## Formation energies of crystals that contain nitrogen

The numbers below are calculated, not measured. They give formation energies for 13 crystals that contain nitrogen, from PBE runs in GPAW. The mean atomic mass isn't a calculated result. It follows from the formula.

| crystal | structure | mean atomic mass (u) | formation energy (eV/atom) |
|---|---|---|---|
| Zr3Ti3MoN7 | Cm | 43.7 | -1.4690 |
| Ta2CN | Pmma | 97.0 | -0.7825 |
| Zr4Cr2C3N3 | P4mm | 45.6 | -0.8784 |
| B5SbN6 | P3m1 | 21.7 | -0.4748 |
| Zr2TiN3 | C2/m | 45.4 | -1.7011 |
| Zn2BrN | P3m1 | 56.2 | -0.1699 |
| Cr2W2P3N | P3m1 | 72.3 | -0.2672 |
| TiSi2GeN4O2 | P1 | 26.5 | -1.3134 |
| Hf3TiCN3 | P4mm | 79.7 | -1.5120 |
| CrMoN2 | P3m1 | 44.0 | -0.4139 |
| Si3N4 | P31c | 20.0 | -1.0066 |
| TiSi2N4 | I-42d | 22.9 | -0.9662 |
| TaNbN2 | Pmc2_1 | 75.5 | -0.7821 |

There is no clear trend between formation energy and mean atomic mass in these crystals. For formation energy, Zn2BrN is at the top with -0.1699 eV/atom. Zr2TiN3 is at the bottom with -1.7011 eV/atom.